The minimum direct gap and electron affinity of sheets that contain sulfur

What follows is a table of 7 sheets that contain sulfur, each given with its minimum direct gap and electron affinity. None of these figures was measured: they come from calculations with rVV10, carried out in VASP 6.6.1. Before these calculations, the structures were relaxed with a different method, PBE+D3(BJ).

```json
[
  {"crystal": "Sn3Se2S4", "form": "2 layers", "minimum direct gap (eV)": 0.80, "electron affinity (eV)": 5.381},
  {"crystal": "Hf2SeS3", "form": "single layer", "minimum direct gap (eV)": 0.90, "electron affinity (eV)": 5.213},
  {"crystal": "TiS2", "form": "2 layers", "minimum direct gap (eV)": 0.90, "electron affinity (eV)": 6.190},
  {"crystal": "Hf3SeS5", "form": "single layer", "minimum direct gap (eV)": 1.12, "electron affinity (eV)": 5.177},
  {"crystal": "SiSn3S8", "form": "2 layers", "minimum direct gap (eV)": 1.17, "electron affinity (eV)": 5.486},
  {"crystal": "GaInSeS", "form": "single layer", "minimum direct gap (eV)": 1.22, "electron affinity (eV)": 4.709},
  {"crystal": "MoS2", "form": "single layer", "minimum direct gap (eV)": 1.80, "electron affinity (eV)": 4.228}
]
```

Of all the entries, MoS2 shows the largest minimum direct gap and Sn3Se2S4 the smallest: 1.80 eV against 0.80 eV. Crystals with a larger electron affinity tend, on the whole, to have a smaller minimum direct gap.

One departure from the rule concerns SiSn3S8 and Hf2SeS3. Although SiSn3S8 has the larger electron affinity (5.486 eV, compared with 5.213 eV), its minimum direct gap of 1.17 eV is larger than the 0.90 eV of Hf2SeS3. The 4 crystals that contain selenium have a mean minimum direct gap of 1.01 eV, the others one of 1.29 eV.